### Table of shear modulus, formation energy, minimum optical phonon frequency and bulk modulus for crystals of space group Imm2

Below are the shear modulus, formation energy, minimum optical phonon frequency and bulk modulus of 9 crystals of space group Imm2. All values come from PET-MAD-S 1.6 calculations run in UPET.

```
crystal	shear modulus (GPa)	formation energy (eV/atom)	min. optical phonon at Γ (cm⁻¹)	bulk modulus (GPa)
Au2SnS3	13.0	-0.125	31.36	53.78
In5Sb3P2	23.7	-0.256	40.16	49.96
AlIn2As2N	35.9	-0.289	51.31	81.57
GaIn4P5	34.0	-0.391	57.15	66.50
Cu2SiSeS2	32.3	-0.509	69.90	75.94
AlGa2AsP2	45.6	-0.552	89.22	73.48
TaNbVC3	156.2	-0.656	96.69	234.75
TaNb5P6	99.2	-1.094	120.07	169.61
AlB2PN2	57.1	-0.811	135.71	122.97
```

The minimum optical phonon frequency and the formation energy tend to move in opposite directions: a higher minimum optical phonon frequency usually goes with a lower formation energy. Compare AlB2PN2 and TaNb5P6: the minimum optical phonon frequency is 135.71 cm⁻¹ for AlB2PN2 and 120.07 cm⁻¹ for TaNb5P6, while the formation energy is -0.811 eV/atom and -1.094 eV/atom. So the crystal with the higher minimum optical phonon frequency here has the higher formation energy.

The 3 crystals that contain indium have a mean formation energy of -0.312 eV/atom, the others one of -0.625 eV/atom. The highest formation energy in the table belongs to Au2SnS3, at -0.125 eV/atom, and the lowest to TaNb5P6, at -1.094 eV/atom. Calculations of this kind do not show whether all of these crystals can be made. Some exist only on paper.